Band gap and Debye temperature of crystals of three elements

SIESTA 5.4.2 was used with PBE+D3(BJ) for all entries. The table holds band gap and Debye temperature. It covers 16 crystals of three elements.

```
crystal,band gap (eV),elastic Debye temperature (K)
CaPbF4 (R-3m),4.7,291.22
CdZnS2 (P3m1),1.6,270.52
Li2CuBr3 (P-3m1),2.4,252.93
ZnCdSe2 (P3m1),0.9,201.73
K4IF3 (Pm-3m),4.6,237.02
Cs2CdCl4 (I4/mmm),3.3,154.85
Mg3CdO4 (Pm-3m),1.1,664.31
Ga2AsP (P-4m2),1.1,372.13
MgSiN2 (P3m1),1.5,784.11
MgSiN2 (R3m),1.5,736.60
ZnCdTe2 (P3m1),0.9,175.60
Cs2CdF4 (I4/mmm),4.2,202.23
MgCdO2 (P4/mmm),0.4,505.35
MgZn6O7 (Imm2),1.1,395.94
Mg6SiGe2 (Immm),0.4,500.43
HgCdTe2 (P-4m2),0.2,138.91
```

In this set, the Debye temperature does not follow the band gap in any clear way.